The table below gives the band gaps of 8 crystals that contain sulfur, calculated with r2SCAN0 in VASP. Before these calculations, all structures were relaxed with rev-vdW-DF2. Unlike the other columns, the mean atomic mass is taken from the formula, not calculated.

| crystal | band gap (eV) | mean atomic mass (u) |
|---|---|---|
| WMoTe3S (Imm2) | 1.3 | 116 |
| Pb2SeS (Pmn2_1) | 1.7 | 131 |
| Sn2SeS (Pmn2_1) | 1.9 | 87 |
| Ge2SeS (Pmn2_1) | 2.2 | 64 |
| MnBi2S4 (R-3m) | 2.3 | 86 |
| AsS (C2/c) | 2.9 | 53 |
| Mn2P2Se3S3 (R3) | 3.3 | 50 |
| MnPS3 (C2/m) | 3.8 | 36 |

As a rule, the mean atomic mass is lower where the band gap is larger, though the trend is not strict. For Pb2SeS and WMoTe3S, the relation is reversed. The band gap of Pb2SeS is larger (1.7 eV against 1.3 eV), but its mean atomic mass is higher (131 u against 116 u). At 3.8 eV, the band gap of MnPS3 is the largest in the set. At the other end is WMoTe3S, with 1.3 eV. Taking only the 3 crystals that contain manganese, the band gap averages 3.1 eV. The remaining crystals average 2.0 eV.